**Films with (11-20) faces: calculated ionisation energy, electron affinity and minimum direct gap**

The ionisation energy, electron affinity and minimum direct gap given below for 13 films with (11-20) faces were obtained from PBEsol calculations performed with VASP. The structures employed here were taken from earlier relaxations performed with PBE.

\begin{tabular}{lrrrrr}
\hline
crystal & crystal structure & film & ionisation energy (eV) & electron affinity (eV) & minimum direct gap (eV) \\
\hline
BN(11-20) & wurtzite & 8.9 Å & 6.678 & 2.9 & 4.2 \\
LaLuO3(11-20) & P3m1 & 5.6 Å & 3.988 & 1.5 & 2.7 \\
MgCdTe2(11-20) & P3m1 & 4.6 Å & 5.846 & 3.3 & 2.5 \\
MgZnSe2(11-20) & P3m1 & 8.3 Å & 6.066 & 3.8 & 2.3 \\
CdHgSeS(11-20) & P3m1 & 4.3 Å & 5.835 & 4.0 & 1.8 \\
Cd2TeSe(11-20) & P3m1 & 6.8 Å & 5.659 & 4.0 & 1.6 \\
AlInS3(11-20) & R3c & 12.7 Å & 6.388 & 5.0 & 1.4 \\
YAlN2(11-20) & R3m & 5.1 Å & 3.611 & 2.7 & 1.1 \\
GaInSbAs(11-20) & P3m1 & 6.6 Å & 5.074 & 4.4 & 1.1 \\
PtTeSe(11-20) & P3m1 & 3.9 Å & 4.732 & 4.2 & 1.0 \\
AlGa2SbAs2(11-20) & P3m1 & 8.4 Å & 4.944 & 4.0 & 1.0 \\
HgCdSe2(11-20) & – & 9 Å, Se at the surface & 5.691 & 4.7 & 1.0 \\
Hg2SeS(11-20) & P3m1 & 8.7 Å & 5.657 & 4.8 & 0.9 \\
\hline
\end{tabular}

The values of minimum direct gap span the interval between 0.9 eV, for Hg2SeS(11-20), and 4.2 eV, for BN(11-20). The electron affinity and the minimum direct gap are inversely correlated in this set: a larger electron affinity is mostly accompanied by a smaller minimum direct gap. AlInS3(11-20) and PtTeSe(11-20) depart from this trend: AlInS3(11-20) has the larger electron affinity (5.0 eV against 4.2 eV), yet its minimum direct gap is larger (1.4 eV against 1.0 eV).